Calculated values of the band gap, effective hole mass and effective electron mass follow for 12 crystals of four elements. The method is PW91, and the program is SIESTA. The geometries come from an earlier relaxation with PBEsol. The mean atomic mass comes from the formula alone, not from the calculations.

| crystal | structure | band gap (eV) | mean atomic mass (u) | hole mass (mₑ) | electron mass (mₑ) |
|---|---|---|---|---|---|
| BaHg2Si2S7 | Pc | 2.1 | 68.3 | 1.63 | 0.5 |
| Ba2TiPbO6 | Amm2 | 0.6 | 62.6 | 1.24 | 0.6 |
| Ba2ScTaO6 | P4/mmm | 1.1 | 59.7 | 1.62 | 0.4 |
| AlGaInP3 | C222 | 1.5 | 50.7 | 0.25 | 0.2 |
| Zr2HfSnO8 | I-4 | 3.8 | 50.6 | 1.48 | 1.0 |
| BaSrZr2O6 | Amm2 | 3.2 | 50.3 | 1.30 | 0.6 |
| Sr2ZrSnO6 | P4/m | 3.2 | 48.1 | 1.15 | 0.4 |
| YSc2InN4 | Cccm | 0.7 | 43.7 | 0.36 | 0.3 |
| BaZrAl2O6 | P4/mmm | 1.7 | 37.9 | 0.80 | 0.6 |
| BaV2Ni2O8 | R-3 | 1.2 | 37.3 | 3.97 | 4.7 |
| TiSiSn2O8 | P3m1 | 2.9 | 36.8 | 2.77 | 0.7 |
| BaZrB2O6 | R-3 | 4.3 | 34.6 | 3.28 | 1.3 |

Crystals with a larger effective hole mass mostly have a larger effective electron mass as well. Ba2ScTaO6 and BaZrAl2O6 run against this tendency. Ba2ScTaO6 has the larger effective hole mass, 1.62 mₑ against 0.80 mₑ, but its effective electron mass, 0.4 mₑ, is smaller than the 0.6 mₑ of BaZrAl2O6. The largest effective hole mass belongs to BaV2Ni2O8 (3.97 mₑ), the smallest effective hole mass to AlGaInP3 (0.25 mₑ). Averaged over the 9 crystals that contain oxygen, the effective hole mass is 1.96 mₑ. Averaged over the others, it is 0.75 mₑ.

The band gaps obtained with PW91 usually fall short of measured band gaps. These results do not establish that each crystal can be made. Some of the structures exist only on paper.